The effective electron mass and band gap of crystals of space group R3m

The following table gives the calculated effective electron mass and band gap of 10 crystals of space group R3m. The calculations were carried out with optB86b-vdW in VASP. The crystal structures had been relaxed beforehand with PBEsol. It should be borne in mind that the mean atomic mass is determined by the chemical formula alone and was not calculated.

```
crystal	electron mass (mₑ)	mean atomic mass (u)	band gap (eV)
Si3SnO8	0.733	27.6	3.2
CaTi2PbO6	1.143	43.9	2.4
Na2TaNbO6	0.572	41.6	2.4
BaCaTi2O6	0.986	36.9	2.3
KNaTaNbO6	0.527	43.2	2.2
ScInN2	0.206	46.9	1.3
InAlN2	0.138	42.5	0.9
CsGeI3	0.244	117.2	0.8
CdPbSeS	0.211	107.7	0.5
VGaC2	0.563	36.2	0.5
```

As a rule, though not without exceptions, the crystals with the larger band gaps are also those with the larger effective electron masses. Comparison of ScInN2 with VGaC2 shows a departure from this pattern. The band gap of ScInN2 is larger (1.3 eV compared with 0.5 eV), whereas its effective electron mass is smaller (0.206 mₑ compared with 0.563 mₑ).

Another deviation is observed for InAlN2 and CdPbSeS. Of the two, the larger band gap belongs to InAlN2, at 0.9 eV against 0.5 eV, whereas the effective electron mass of InAlN2 is smaller, at 0.138 mₑ against 0.211 mₑ. The mean band gap is 2.5 eV among the 5 crystals that contain oxygen and 0.8 eV among the remaining ones.